# A table of ionisation energy and band gap for films that contain cadmium

Here we have 6 films that contain cadmium, and for each one the ionisation energy and band gap were calculated with rSCAN, using VASP. All crystal structures had been relaxed with r2SCAN before these calculations were run.

```
crystal           crystal structure   film  ionisation energy (eV)  band gap (eV)
BaCdAsF(100)                 P4/nmm  6.6 Å                     3.7            0.9
CdO(110)                zinc blende  5.4 Å                     5.7            1.0
HgCdTe2(11-20)                 P3m1  9.2 Å                     5.5            1.4
CdPbSe2(10-10)               P6_3mc  3.7 Å                     5.3            1.5
BeCd4Te3Se2(010)                 Cm  8.7 Å                     5.8            2.0
CdCl2(001)                     Pnnm  5.8 Å                     7.7            3.0
```

CdCl2(001) comes out with the largest band gap in the table, 3.0 eV, while BaCdAsF(100) has the smallest, 0.9 eV. Looking across the table, a higher ionisation energy tends to come with a larger band gap.

An exception is CdO(110): its ionisation energy is higher than that of CdPbSe2(10-10) (5.7 eV against 5.3 eV), yet its band gap is smaller (1.0 eV against 1.5 eV). CdO(110) and BeCd4Te3Se2(010) have nearly the same ionisation energy, 5.7 eV and 5.8 eV, yet their band gaps are clearly apart, at 1.0 eV and 2.0 eV.